The mean nearest-neighbour distance, density, bulk modulus and shear modulus listed here for 8 crystals that contain sulfur are calculated values. We obtained them with PET-MAD-S 1.6 in UPET 0.3.1.

| crystal | structure | mean nearest-neighbour distance (Å) | density (g/cm³) | bulk modulus (GPa) | shear modulus (GPa) |
|---|---|---|---|---|---|
| Bi2SeSI2 | Pmc2_1 | 2.8439 | 6.397 | 12.6 | 6.3 |
| Zr3TeS2 | R32 | 2.7048 | 6.384 | 118.6 | 77.3 |
| Cd6TeSe4S | Cm | 2.6358 | 5.448 | 47.1 | 13.4 |
| Zr2Se3S | P2_1 | 2.6304 | 5.397 | 64.8 | 30.0 |
| Pd2Te2SeS | Pm | 2.5571 | 7.300 | 52.0 | 23.8 |
| ZnCd3SeS3 | Pm | 2.4531 | 4.868 | 60.6 | 18.0 |
| AlCuSeS | R3m | 2.2662 | 4.169 | 60.4 | 28.8 |
| Li2Pt3SN8 | R-3m | 1.9035 | 8.210 | 154.2 | 64.2 |

As a rule, the bulk modulus is higher where the shear modulus is higher. This is a tendency, not a strict law. Zr3TeS2 and Li2Pt3SN8 are an example where the tendency fails: the shear modulus of Zr3TeS2 is higher (77.3 GPa against 64.2 GPa), and still its bulk modulus, 118.6 GPa, is lower than the 154.2 GPa found for Li2Pt3SN8. The highest bulk modulus here is that of Li2Pt3SN8, 154.2 GPa, and the lowest is that of Bi2SeSI2, 12.6 GPa.

Whether all of these crystals can be made is not something these calculations show. A few of them exist only on paper.